## Screening of crystals that contain zinc by band gap, mean nearest-neighbour distance and formation energy

This table brings together the band gap, mean nearest-neighbour distance and formation energy of 13 crystals that contain zinc. The numbers come from calculations with PW91 in VASP 6.6.1.

```
crystal      structure  band gap (eV)  mean nearest-neighbour distance (Å)  formation energy (eV/atom)
Zn2SiSnN4           Pc           1.18                                 1.90                     -0.3456
Zn2SiGeN4           Pc           2.38                                 1.86                     -0.4909
Ti4ZnAu           C2/m           0.00                                 2.79                     -0.2654
MnZnSe2            R3m           0.21                                 2.50                     -0.5115
K2ZnS2O6          R-3m           3.76                                 1.86                     -1.6152
ZnWF6              R-3           0.00                                 1.99                     -2.2614
YZnAu             I4mm           0.00                                 2.96                     -0.5694
ZnNiCu2         P4/mmm           0.00                                 2.55                     -0.1246
Y2Zn2AuPt         P4mm           0.00                                 2.90                     -0.6845
Zn6Te2Se3S        P3m1           0.33                                 2.48                     -0.6186
Ti3Zn       Cu3Au type           0.00                                 2.84                     -0.1138
CaLiZn2          F-43m           0.00                                 2.93                     -0.1652
Zn2SnO4         spinel           0.41                                 2.04                     -1.4788
```

As a rule, though not without exceptions, a crystal with a larger band gap in this table has a smaller mean nearest-neighbour distance. An exception to this trend shows up with MnZnSe2 and ZnWF6. Although MnZnSe2 has the larger band gap of the two (0.21 eV against 0.00 eV), its mean nearest-neighbour distance is larger, at 2.50 Å against 1.99 Å.